Calculated volumes per atom for crystals of space group I4/mmm

For 12 crystals of space group I4/mmm I calculated the volumes per atom with PBE, using VASP 6.6.1, and collected the results in the table below. Keep in mind that the mean atomic mass comes from the formula, not from the calculations. Volumes calculated with PBE are usually slightly too large, and the densities slightly too low.

| crystal | mean atomic mass (u) | volume per atom (Å³) |
|---|---|---|
| Y2Te | 101.80 | 29.0 |
| Ca3O | 34.06 | 27.5 |
| Sc2As3Se3 | 68.95 | 22.0 |
| Cd3W | 130.27 | 19.6 |
| Ga3As | 71.02 | 19.5 |
| Mg2W | 77.48 | 18.6 |
| Mg5O | 22.92 | 18.1 |
| Al4GaRu2 | 54.26 | 15.9 |
| CaBe2 | 19.37 | 15.9 |
| AlSi3 | 27.81 | 14.9 |
| Zr2MnN2 | 53.08 | 12.4 |
| Li2B2C | 9.50 | 8.2 |

On the whole, mean atomic mass and volume per atom rise together here. Where the mean atomic mass is higher, the volume per atom is usually larger as well. Mg2W and Ca3O go against the trend. The mean atomic mass is higher for Mg2W (77.48 u versus 34.06 u), but the volume per atom of Mg2W (18.6 Å³) is smaller than that of Ca3O (27.5 Å³). Of all the entries, Li2B2C has the smallest volume per atom (8.2 Å³), while Y2Te has the largest (29.0 Å³).